### Calculated net spin moment per atom, volume per atom and formation energy for crystals of space group Immm

The net spin moment per atom, volume per atom and formation energy tabulated here were calculated for 11 crystals of space group Immm. The calculations used PBE+U and were run in VASP 6.6.1.

<table>
<tr><th>crystal</th><th>net moment per atom (μB)</th><th>volume per atom (Å³)</th><th>formation energy (eV/atom)</th></tr>
<tr><td>Cs6Gd4TlHg12</td><td>0.000</td><td>36.2</td><td>-0.14</td></tr>
<tr><td>Gd3AuB4</td><td>2.759</td><td>17.0</td><td>-0.18</td></tr>
<tr><td>GdAuSi2</td><td>0.003</td><td>19.4</td><td>-0.53</td></tr>
<tr><td>Gd6GaPt2</td><td>4.972</td><td>27.1</td><td>-0.66</td></tr>
<tr><td>SrEu2Ni6As6</td><td>0.939</td><td>17.7</td><td>-0.68</td></tr>
<tr><td>EuAl4Ga2Pt6</td><td>0.540</td><td>16.9</td><td>-0.81</td></tr>
<tr><td>SrEu2Co6P6</td><td>1.107</td><td>16.4</td><td>-0.86</td></tr>
<tr><td>Fe2CoO3</td><td>0.000</td><td>10.3</td><td>-1.38</td></tr>
<tr><td>Sr2Ni3O5</td><td>0.000</td><td>12.6</td><td>-1.84</td></tr>
<tr><td>Ba2CrCu2O5</td><td>0.000</td><td>14.5</td><td>-1.93</td></tr>
<tr><td>SrCaCr4O8</td><td>0.857</td><td>13.5</td><td>-2.47</td></tr>
</table>

In terms of formation energy, Cs6Gd4TlHg12 (-0.14 eV/atom) and SrCaCr4O8 (-2.47 eV/atom) mark the two ends of the range. On balance, a larger volume per atom goes with a higher formation energy in this set. Gd6GaPt2 and Gd3AuB4 illustrate an exception: the volume per atom of Gd6GaPt2 (27.1 Å³) is larger than that of Gd3AuB4 (17.0 Å³), but the formation energy of Gd6GaPt2 (-0.66 eV/atom) is lower than that of Gd3AuB4 (-0.18 eV/atom). Among the crystals that contain oxygen, 4 in all, the mean formation energy comes to -1.91 eV/atom, whereas the other entries give a mean of -0.55 eV/atom.